In VASP 6.6.1, with PBE, the minimum optical phonon frequency, maximum zone-centre phonon frequency without LO shift and effective electron mass were calculated for 10 crystals of space group P-3m1 that contain iodine, and the table reports the results.

| crystal | min. optical phonon at Γ (cm⁻¹) | max. phonon at Γ, no LO shift (cm⁻¹) | electron mass (mₑ) |
|---|---|---|---|
| Lu3C2I | 25 | 520.6 | 0.266 |
| Ag3IBr2 | 18 | 115.0 | 0.178 |
| CsTlI2 | 24 | 63.9 | 0.404 |
| CsNaI2 | 42 | 131.4 | 0.320 |
| Na3I2Cl | 42 | 188.6 | 0.329 |
| CsLiI2 | -58 | 204.1 | 0.356 |
| KTlI2 | 30 | 105.8 | 0.384 |
| CsKI2 | 43 | 105.3 | 0.352 |
| Na3I2Br | 43 | 174.9 | 0.301 |
| Sr2H3I | 67 | 923.3 | 0.577 |

In this table, the effective electron mass and the minimum optical phonon frequency show no clear relation. In the table below, a negative frequency denotes an imaginary phonon frequency. Such a value means that the structure is not stable in this form.